For this exercise, 11 point defects in crystals that contain oxygen were calculated with PBE in VASP, and the table gives their distance to the site's neighbours, maximum gap near the Fermi level and change in volume per atom.

| crystal | crystal structure | defect | mean distance to neighbours (Å) | max. gap near the Fermi level (eV) | change in volume (%) |
|---|---|---|---|---|---|
| Ba2SrZr3O9 | P-3m1 | Cs-doped, cell of 30 atoms | 3.0482 | 3.25 | 0.877 |
| Sr2CaO3 | P-3m1 | N-doped, −2.4% biaxial strain in the (0001) plane, cell of 24 atoms | 2.5349 | 2.37 | 0.729 |
| ZrSiO4 | I4_1/a | 25% In | 2.2935 | 3.95 | 1.736 |
| SrTiO3 | Imma | 16.7% F | 2.1692 | 2.28 | 2.911 |
| MgZn3Cd2O6 | C2 | 25% Sb | 2.1608 | 0.95 | 1.582 |
| ZnGeO3 | R-3 | 12.5% B | 2.1477 | 1.87 | −0.730 |
| ScTa2AlO8 | Imm2 | N-doped, cell of 36 atoms | 2.0620 | 2.00 | 0.533 |
| NbVO5 | Cc | 10% N | 1.9752 | 0.87 | 2.269 |
| AlAgO2 | R-3m | Ge-doped, cell of 28 atoms | 1.9406 | 0.99 | 2.452 |
| MgZnO2 | P-4m2 | Ga-doped, cell of 32 atoms | 1.9142 | 1.74 | 0.834 |
| GaIn3O6 | R3 | Si-doped, cell of 40 atoms | 1.8669 | 1.00 | −0.427 |

Crystals with a larger distance to the site's neighbours mostly have a larger maximum gap near the Fermi level as well. Not every pair follows this. Although MgZn3Cd2O6 with 25% Sb has a larger distance to the site's neighbours than Ga-doped MgZnO2 (2.1608 Å against 1.9142 Å), its maximum gap near the Fermi level is smaller (0.95 eV against 1.74 eV). The distance to the site's neighbours is 2.1692 Å for SrTiO3 with 16.7% F and 2.1608 Å for MgZn3Cd2O6 with 25% Sb, nearly the same. The maximum gap near the Fermi level, however, is 2.28 eV for the first and 0.95 eV for the second.